For 19 crystals that contain lithium, we compute the refractive index, minimum direct gap, minimum optical phonon frequency and maximum zone-centre phonon frequency without LO shift with r2SCAN, using the unnamed code, and collect the results in the table below.

| crystal | structure | long-wavelength refractive index | minimum direct gap (eV) | min. optical phonon at Γ (cm⁻¹) | max. phonon at Γ, no LO shift (cm⁻¹) |
|---|---|---|---|---|---|
| LiO | P6_3/mmc | 1.70 | 2.8 | 136 | 836.19 |
| LiGeBO4 | I-4 | 1.69 | 5.8 | 242 | 924.08 |
| Li3N | P6/mmm | 2.26 | 1.7 | -30 | 680.67 |
| Li3PO4 | Pmn2_1 | 1.56 | 6.9 | 164 | 1055.13 |
| Li2CO3 | C2/m | 1.59 | 5.5 | -129 | 1483.05 |
| LiHS | Ama2 | 1.73 | 3.9 | 135 | 2660.26 |
| LiYS2 | I-42d | 2.01 | 3.5 | 86 | 322.84 |
| LiZnPS4 | I-4 | 2.13 | 3.5 | 87 | 547.99 |
| LiInS2 | Pna2_1 | 2.14 | 2.8 | 56 | 379.59 |
| LiTaCu2Te4 | P-42m | 2.56 | 1.6 | 59 | 352.97 |
| LiCuS | P6_3/mmc | 2.66 | 1.3 | 52 | 361.61 |
| ThLi2N2 | P-3 | 2.51 | 2.8 | 25 | 573.60 |
| LiScO2 | P6_3/mmc | 1.86 | 4.3 | -131 | 932.77 |
| LiAlS2 | I-42d | 2.00 | 4.0 | 139 | 440.90 |
| LiTaO3 | R-3 | 1.97 | 5.0 | 120 | 792.98 |
| Li2PNO2 | Cmc2_1 | 1.69 | 6.6 | 203 | 1108.82 |
| Li2CdSnS4 | Pmn2_1 | 2.14 | 2.5 | 44 | 396.29 |
| LiAlO2 | I-42d | 1.64 | 6.1 | 304 | 773.10 |
| Li2Se | antifluorite | 2.00 | 4.1 | 283 | 354.77 |

- At 2.66, the refractive index of LiCuS is the highest refractive index in the table. The lowest refractive index belongs to Li3PO4, with 1.56.
- As a rule, the table shows a lower refractive index for crystals whose minimum direct gap is larger.
- Compared with LiO, LiAlS2 goes against the trend. It has a larger minimum direct gap, 4.0 eV instead of 2.8 eV, and still its refractive index of 2.00 is higher than the 1.70 of LiO.
- If we split the table, the 8 crystals that contain oxygen reach a mean refractive index of 1.71, and the rest reach 2.19.

In this table, a negative frequency stands for an imaginary one. An imaginary frequency shows that the structure is not stable in this form.